## Comparing crystals that contain silicon by effective hole mass and band gap

Using AM05 in VASP 6.6.1, we calculated the effective hole mass and band gap of 11 crystals that contain silicon, and the results are collected in the table below. The structures used here come from an earlier relaxation with PBE, a different method from the one used for the values. Unlike the other columns, the mean atomic mass was not calculated but simply read off the chemical formula.

| crystal | structure | mean atomic mass (u) | hole mass (mₑ) | band gap (eV) |
|---|---|---|---|---|
| Si2GeN4 | Pm | 26.40 | 1.2 | 3.41 |
| Si3GeO8 | Immm | 23.74 | 1.3 | 3.41 |
| MgZnSiGeO6 | R3 | 28.64 | 2.9 | 3.40 |
| La2Si3N4O3 | P-42_1m | 38.84 | 1.5 | 2.89 |
| Lu2Si3N4O3 | P-42_1m | 44.85 | 1.6 | 2.60 |
| Si2GeN4 | R3m | 26.40 | 0.9 | 2.46 |
| Si2GeSnO8 | P2/m | 31.29 | 1.3 | 2.15 |
| Zr2HfSiO8 | Pmm2 | 43.08 | 1.5 | 1.65 |
| Si6GeC7 | R3m | 23.23 | 0.6 | 1.61 |
| Ti5SiN8 | I-4 | 27.11 | 1.6 | 1.09 |
| SiSn3O8 | Pmmm | 42.68 | 1.8 | 0.82 |

On the whole, crystals with a larger effective hole mass also have a higher mean atomic mass, though the rule is not strict. One pair that breaks the pattern is MgZnSiGeO6 and Zr2HfSiO8. Although MgZnSiGeO6 has a larger effective hole mass (2.9 mₑ, compared with 1.5 mₑ for Zr2HfSiO8), its mean atomic mass is lower (28.64 u, compared with 43.08 u). The same thing happens with Ti5SiN8 and La2Si3N4O3, whose effective hole masses are 1.6 mₑ and 1.5 mₑ respectively. Despite the larger effective hole mass, Ti5SiN8 ends up with a mean atomic mass of 27.11 u, which is lower than the 38.84 u of La2Si3N4O3. The effective hole mass spans the range from 0.6 mₑ for Si6GeC7 to 2.9 mₑ for MgZnSiGeO6. As a rule, AM05 gives band gaps that are smaller than the measured ones.